The table lists 14 films with (001) faces with their mean nearest-neighbour distance, minimum direct gap, surface energy and ionisation energy. All values were calculated with PBEsol in Quantum ESPRESSO.

| crystal | crystal structure | film | mean nearest-neighbour distance (Å) | minimum direct gap (eV) | surface energy (J/m²) | ionisation energy (eV) |
|---|---|---|---|---|---|---|
| MgSiO3(001) | C2/c | 4.9 Å | 1.70 | 3.4 | 1.1 | 5.79 |
| Ta2O5(001) | C2/c | 8.0 Å | 1.85 | 3.0 | 1.6 | 8.35 |
| TiO2(001) | I4_1/amd | 9.6 Å | 1.93 | 1.8 | 1.2 | 6.24 |
| YNbO4(001) | P2/c | 13.1 Å | 1.94 | 3.5 | 1.0 | 7.24 |
| LaTaO4(001) | P2_1/c | 3.8 Å | 1.96 | 4.3 | 0.8 | 5.94 |
| LiMgN(001) | Pnma | 10.0 Å | 2.01 | 0.6 | 1.8 | 2.92 |
| HfO2(001) | I4_1/amd | 10.5 Å | 2.06 | 3.8 | 1.4 | 5.94 |
| LaScO3(001) | Pnma | 5.6 Å | 2.09 | 3.5 | 1.2 | 5.62 |
| La2CdSnO6(001) | P2_1/c | 6.0 Å | 2.11 | 2.1 | 0.9 | 5.54 |
| ZnO(001) | rock salt | 14.9 Å | 2.13 | 2.3 | 0.8 | 5.17 |
| InS(001) | Pnnm | 5.9 Å | 2.43 | 1.0 | 0.7 | 5.49 |
| NaCl(001) | rock salt | 8.4 Å | 2.78 | 5.0 | 0.2 | 6.70 |
| PbTe(001) | rock salt | 19.3 Å | 3.10 | 0.9 | 0.2 | 4.65 |
| Cs2Te(001) | Pnma | 22.8 Å | 3.69 | 1.8 | 0.2 | 3.13 |

A trend is visible. Crystals with a higher ionisation energy mostly show a larger minimum direct gap. Not every pair follows this. Ta2O5(001) has an ionisation energy of 8.35 eV, and LaTaO4(001) one of 5.94 eV. The minimum direct gap of Ta2O5(001) is smaller, however, at 3.0 eV compared with 4.3 eV. The same holds for TiO2(001) and LaScO3(001). The ionisation energy of TiO2(001) is 6.24 eV, and that of LaScO3(001) is 5.62 eV. Thus TiO2(001) has the higher ionisation energy. Its minimum direct gap of 1.8 eV is nevertheless smaller than the 3.5 eV of LaScO3(001). Among these crystals, the ionisation energy of Ta2O5(001) is highest, namely 8.35 eV. That of LiMgN(001) is lowest, namely 2.92 eV.